## Calculated values of electron affinity, ionisation energy and minimum direct gap for sheets that contain platinum

For 11 sheets that contain platinum, the electron affinity, ionisation energy and minimum direct gap were calculated with r2SCAN+D3(BJ), using GPAW. The results are collected in the following table.

| crystal | form | electron affinity (eV) | ionisation energy (eV) | minimum direct gap (eV) |
|---|---|---|---|---|
| PtO2 | 3 layers | 5.4 | 7.204 | 2.38 |
| PtSn2S6 | single layer | 4.9 | 6.637 | 2.21 |
| PtSnS4 | single layer | 5.0 | 6.400 | 1.97 |
| HfPt2S6 | 2 layers | 4.8 | 6.356 | 1.61 |
| Pt2SnSe4S2 | 2 layers | 4.6 | 6.026 | 1.49 |
| PtSnSe2S2 | 2 layers | 4.8 | 6.144 | 1.47 |
| HfPtS4 | single layer | 5.3 | 6.374 | 1.37 |
| Zr2PtSnS8 | single layer | 5.5 | 6.705 | 1.34 |
| PtSeS | 4 layers | 5.3 | 5.776 | 1.04 |
| PtSe2 | 3 layers | 4.7 | 5.115 | 0.94 |
| ZrPtSn2Se8 | 2 layers | 5.4 | 6.097 | 0.70 |

As a tendency, the ionisation energy increased along with the minimum direct gap across the table. This did not hold for HfPt2S6 and Zr2PtSnS8. The minimum direct gap of HfPt2S6 was larger (1.61 eV against 1.34 eV), while its ionisation energy was lower (6.356 eV against 6.705 eV).

The highest ionisation energy in the table was that of PtO2, 7.204 eV, and the lowest was that of PtSe2, 5.115 eV. Averaged over the 5 crystals that contain selenium, the ionisation energy came to 5.832 eV, against 6.613 eV for the remaining crystals.